## Point defects in crystals that contain indium: distance to the site's neighbours and change in volume per atom

This brief collects calculated values of distance to the site's neighbours and change in volume per atom for 10 point defects in crystals that contain indium. All calculations were done with r2SCAN+rVV10 in the unnamed plane-wave code.

```
crystal,crystal structure,defect,mean distance to neighbours (Å),change in volume (%)
TaInO4,P2/c,"Zn-doped, cell of 24 atoms",2.104,-1.6
In3AgP2Se2,P-4m2,"Cd-doped, cell of 32 atoms",2.544,-0.4
InGe2SbTe5,P3m1,"Bi-doped, cell of 36 atoms",3.102,0.2
InN,zinc blende,3.7% Zr,2.084,0.3
GaInAs2,P3m1,"Sn-doped, cell of 32 atoms",2.631,0.6
Ga2InP3,I-4m2,"Sn-doped, cell of 30 atoms",2.529,0.8
In6SbAs2P3,P31m,5.56% Pb,2.755,1.4
AlGa2In3N6,P3m1,"Cd-doped, cell of 36 atoms",2.234,1.9
In3CuAs2Te2,P-4m2,"Mn-doped, cell of 32 atoms",2.706,2.1
InCuO2,R-3m,"Pb-doped, cell of 28 atoms",2.366,3.0
```

Among these crystals, Bi-doped InGe2SbTe5 has the largest distance to the site's neighbours (3.102 Å) and InN with 3.7% Zr the smallest (2.084 Å). The change in volume per atom does not follow the distance to the site's neighbours in any clear way across this set. The mean distance to the site's neighbours is 2.697 Å among the 3 crystals that contain arsenic and 2.423 Å among those that do not.